For 17 crystals of two elements, we calculated the minimum direct gaps with PBEsol in VASP 6.6.1, and the results are gathered in the table below. The mean atomic mass follows from the formula and does not depend on the calculations.

```
crystal  structure  mean atomic mass (u)  minimum direct gap (eV)
BaSe     CsCl type                108.15                     1.26
CsBr     CsCl type                106.41                     4.43
CsH      CsCl type                 66.96                     2.50
RbCl      P6_3/mmc                 60.46                     4.64
PtF4          Fdd2                 54.21                     1.32
SrO         P4/nmm                 51.81                     3.16
SnO2          Imma                 50.24                     1.80
Y2O3       P-42_1c                 45.16                     3.46
Si5Ge3        Amm2                 44.79                     0.50
LiBr     rock salt                 43.42                     5.00
InF3         Fm-3m                 42.95                     1.45
Ga2O3       P3_121                 37.49                     1.68
SrH2      fluorite                 29.88                     2.59
Si3P4         P31c                 29.74                     0.76
Sc2O3      P-42_1c                 27.58                     4.19
P2O3          Pccn                 21.99                     2.11
SiO2        P6_522                 20.03                     5.87
```

The mean atomic mass does not follow the minimum direct gap in any clear way across this table. The minimum direct gap ranges from 0.50 eV for Si5Ge3 up to 5.87 eV for SiO2.